## Table of band gaps, crystals of space group R3m

Below are band gaps of 8 crystals of space group R3m. The values come from WC calculations run in GPAW 26.7.0. Geometry came from a prior PBEsol relaxation. Mean atomic mass is not a calculated result. It follows from the formula.

```
crystal,band gap (eV),mean atomic mass (u)
ZrSiC2,0.939,35.8
GaInBiSb,0.000,128.8
HfSiC2,1.189,57.6
Ni4AgAuSn2,0.000,97.1
TiSi3O8,4.277,21.7
TiSiC2,1.238,25.0
CdHgAsBr,0.000,117.0
AlBPN,0.659,20.7
```

Band gap and mean atomic mass tend to move in opposite directions: where band gap is larger, mean atomic mass is usually lower. Compare HfSiC2 and AlBPN: band gap is 1.189 eV and 0.659 eV, mean atomic mass is 57.6 u and 20.7 u. So HfSiC2 has the larger band gap but the higher mean atomic mass. In the series TiSiC2 1.238 eV, ZrSiC2 0.939 eV, HfSiC2 1.189 eV, band gap goes up at some steps and down at others. Averaged over the 4 crystals that contain silicon, band gap is 1.911 eV. Over the remaining crystals it is 0.165 eV. As usual for WC, the band gaps here are likely smaller than measured ones.